### Mean nearest-neighbour distance and formation energy in crystals that contain molybdenum

Here we collect the mean nearest-neighbour distance and formation energy of 10 crystals that contain molybdenum. The values come from calculations with PBEsol, run in GPAW.

<table>
<tr><th>crystal</th><th>structure</th><th>mean nearest-neighbour distance (Å)</th><th>formation energy (eV/atom)</th></tr>
<tr><td>AlGaMo6</td><td>Pm-3</td><td>2.53</td><td>-0.2210</td></tr>
<tr><td>TaCo6Mo</td><td>P-6m2</td><td>2.46</td><td>-0.1903</td></tr>
<tr><td>NiMoGe</td><td>I4mm</td><td>2.49</td><td>-0.0298</td></tr>
<tr><td>Nb2WMoO8</td><td>Pmmm</td><td>1.99</td><td>-2.2729</td></tr>
<tr><td>CoMoSi4</td><td>R-3m</td><td>2.31</td><td>-0.3129</td></tr>
<tr><td>ZrAlMo4N6</td><td>P-3m1</td><td>2.13</td><td>-0.8140</td></tr>
<tr><td>AlNiCuMo</td><td>Pmmm</td><td>2.60</td><td>-0.0479</td></tr>
<tr><td>Ti2WMoSe2S2</td><td>P3m1</td><td>2.46</td><td>-0.7369</td></tr>
<tr><td>TaWMo</td><td>P3m1</td><td>2.74</td><td>-0.0977</td></tr>
<tr><td>TlMo3Te3</td><td>P6_3/m</td><td>2.83</td><td>-0.2731</td></tr>
</table>

The smallest mean nearest-neighbour distance belongs to Nb2WMoO8 (1.99 Å). The largest belongs to TlMo3Te3 (2.83 Å). Crystals with a larger mean nearest-neighbour distance mostly have a higher formation energy as well. TlMo3Te3 and NiMoGe go against this trend. TlMo3Te3 has the larger mean nearest-neighbour distance of the two, 2.83 Å against 2.49 Å. Yet its formation energy is lower: -0.2731 eV/atom against -0.0298 eV/atom.